So we have 15 crystals that contain gold. For each, the table shows the mean nearest-neighbour distance and formation energy, calculated with PBEsol. The code was Quantum ESPRESSO 7.5.

\begin{tabular}{lrrr}
\hline
crystal & structure & mean nearest-neighbour distance (Å) & formation energy (eV/atom) \\
\hline
ZnNiAu2 & P4/mmm & 2.7079 & -0.147 \\
AlNi2Au & F-43m & 2.5524 & -0.285 \\
Au5Sb & R32 & 2.9007 & 0.034 \\
ScAuSe2 & R-3m & 2.4589 & -0.974 \\
Au5Pd3Sn8 & P-3m1 & 2.7599 & -0.344 \\
Co3Au3Ru2 & P4mm & 2.5602 & 0.326 \\
NaAgAu2F8 & I422 & 2.0288 & -1.436 \\
NaAuH2O2 & Pm & 1.4474 & -0.686 \\
RbTl6Au4 & P-6m2 & 2.9689 & -0.094 \\
InAuO2 & P6\_3/mmc & 2.0750 & -1.024 \\
CaHfAu10 & P6/mmm & 2.7929 & -0.157 \\
LiAuRh2Pb8 & P422 & 2.9045 & -0.096 \\
SrAuAs & P6\_3/mmc & 2.8217 & -0.929 \\
Ag3Au & Cu3Au type & 2.8679 & -0.044 \\
KLaAu4O8 & I-4 & 2.0887 & -1.063 \\
\hline
\end{tabular}

Now compare the formation energy with the mean nearest-neighbour distance. A higher formation energy mostly comes with a larger mean nearest-neighbour distance. The trend isn't perfect. Compare Co3Au3Ru2 with LiAuRh2Pb8. Formation energy: 0.326 eV/atom and −0.096 eV/atom. Mean nearest-neighbour distance: 2.5602 Å and 2.9045 Å. So Co3Au3Ru2 has the higher formation energy, but its mean nearest-neighbour distance is smaller. Here's another one. ZnNiAu2 has the higher formation energy, −0.147 eV/atom against −0.929 eV/atom for SrAuAs. But its mean nearest-neighbour distance is smaller: 2.7079 Å against 2.8217 Å. The formation energy runs from −1.436 eV/atom for NaAgAu2F8 up to 0.326 eV/atom for Co3Au3Ru2. Now group them. Crystals that contain oxygen: 3 of them, mean formation energy −0.924 eV/atom. All the others: mean formation energy −0.345 eV/atom.

Keep this in mind: some of these crystals exist only on paper. Calculations of this kind do not show which ones can be made.